**Calculated Fermi velocity and density of states near the Fermi level of elemental crystals**

I used ABINIT with AM05 to calculate the Fermi velocity and density of states near the Fermi level of 8 elemental crystals, and the table lists the results. The crystal structures were relaxed beforehand with a different method, PBE.

\begin{tabular}{lrrr}
\hline
crystal & structure & mean Fermi velocity (×10⁵ m/s) & DOS within 0.2 eV of the Fermi level (states/eV per atom) \\
\hline
Ru & bcc & 3.64 & 2.0 \\
Ir & bcc & 3.79 & 1.8 \\
Ir & hcp & 5.17 & 1.2 \\
Ru & hcp & 6.37 & 0.8 \\
Ru & fcc & 6.66 & 1.1 \\
Ir & fcc & 7.74 & 0.9 \\
Ag & hcp & 13.09 & 0.3 \\
Ag & P6\_3/mmc & 13.55 & 0.3 \\
\hline
\end{tabular}

The table shows a general trend of lower Fermi velocities in crystals with higher densities of states near the Fermi level. The tendency does not hold for Ru (fcc) and Ru (hcp). The density of states near the Fermi level is 1.1 states/eV per atom for Ru (fcc) and 0.8 states/eV per atom for Ru (hcp), so it is higher for Ru (fcc), whereas the Fermi velocity of Ru (fcc) (6.66 ×10⁵ m/s) is higher than that of Ru (hcp) (6.37 ×10⁵ m/s). The Fermi velocity is highest for Ag (P6_3/mmc) and lowest for Ru (bcc), with values of 13.55 ×10⁵ m/s and 3.64 ×10⁵ m/s.